## Crystals that contain iron: calculated magnetocrystalline anisotropy per volume and volume per atom

For 15 crystals that contain iron, the magnetocrystalline anisotropy per volume and volume per atom were calculated with PBEsol. The program used was VASP 6.6.1. The table below shows the results.

```
crystal,structure,"magnetic anisotropy per volume, positive for an easy axis (MJ/m³)",volume per atom (Å³)
FeCo2Ni,P4/mmm,0.24,10.6
FeNi3,Cu3Au type,-0.08,10.6
Fe6SiGeB,P-6,0.12,10.7
FeNi,P4/mmm,0.64,10.8
Fe2CoGe,F-43m,0.00,11.2
AlFe3,Fm-3m,0.00,11.3
GaFe3,P6_3/mmc,-2.17,11.5
TaNb3Fe12,Im-3m,0.00,11.9
NbFe3,Cu3Au type,0.00,11.9
TaNbFe6,P4/mmm,-0.22,11.9
FeCoNiPt,Pmmm,7.68,11.9
Ta3NbFe12,Im-3m,0.00,11.9
FePt,P4/mmm,17.55,13.3
FeGe2,I4/mcm,-1.65,13.7
FeCu3Se4,P-43m,0.00,20.1
```

For these crystals, the volume per atom and the magnetocrystalline anisotropy per volume are not related in any obvious way. The highest magnetocrystalline anisotropy per volume in the table belongs to FePt (17.55 MJ/m³), and the lowest to GaFe3 (-2.17 MJ/m³).